**Crystals of space group R3m that contain sulfur and their density and elastic constant C33**

Here are 11 crystals of space group R3m that contain sulfur. The columns show density and elastic constant C33. These are calculated values. The method is PBEsol, and the program is VASP.

\begin{tabular}{lrr}
\hline
crystal & density (g/cm³) & C33 (GPa) \\
\hline
Zn5SeS4 & 4.467 & 142 \\
Zn3CdSe2S2 & 4.972 & 121 \\
MgSnSeS & 4.745 & 97 \\
Cd2SeS & 5.266 & 90 \\
MgCd3Se2S2 & 4.673 & 88 \\
Hg2SeS & 7.808 & 87 \\
MgS & 2.076 & 85 \\
Mg2Cd2TeS3 & 4.005 & 85 \\
MgHg3Se2S2 & 6.649 & 83 \\
GeSn3S4 & 4.970 & 53 \\
Na2Li2SeS & 2.282 & 46 \\
\hline
\end{tabular}

Compare the elastic constant C33 with the density. No clear pattern appears. MgCd3Se2S2 and Hg2SeS are close in elastic constant C33, with 88 GPa and 87 GPa. They differ clearly in density. The values are 4.673 g/cm³ and 7.808 g/cm³. Averages help here. The 8 crystals that contain selenium reach a mean density of 5.108 g/cm³. The rest give a mean of 3.684 g/cm³.